Crystals of space group Pm-3m that contain hydrogen: entropy at 298 K, shear modulus and Debye temperature

The table below lists entropy at 298 K, shear modulus and Debye temperature for 9 crystals of space group Pm-3m that contain hydrogen, calculated with PBEsol in VASP.

| crystal | entropy at 298 K (J/(K·mol of atoms)) | shear modulus (GPa) | elastic Debye temperature (K) |
|---|---|---|---|
| TiNb3H8 | 10.64 | 75 | 593.7 |
| Na4HF3 | 24.18 | 29 | 482.8 |
| LuTi3H8 | 10.52 | 40 | 442.7 |
| Lu3TiH8 | 13.10 | 68 | 441.1 |
| K4HF3 | 31.46 | 16 | 329.0 |
| K4H3Cl | 31.31 | 11 | 289.5 |
| K4HCl3 | 39.32 | 10 | 249.5 |
| Ti3NbH8 | 9.76 | 9 | 244.9 |
| Cs4HF3 | 43.90 | 10 | 166.7 |

The shear modulus ranges from 9 GPa for Ti3NbH8 to 75 GPa for TiNb3H8. As a tendency, the crystals whose shear modulus is higher also show a higher Debye temperature. Compared with Na4HF3, Lu3TiH8 has a higher shear modulus, 68 GPa against 29 GPa. Its Debye temperature, however, is lower: 441.1 K against 482.8 K.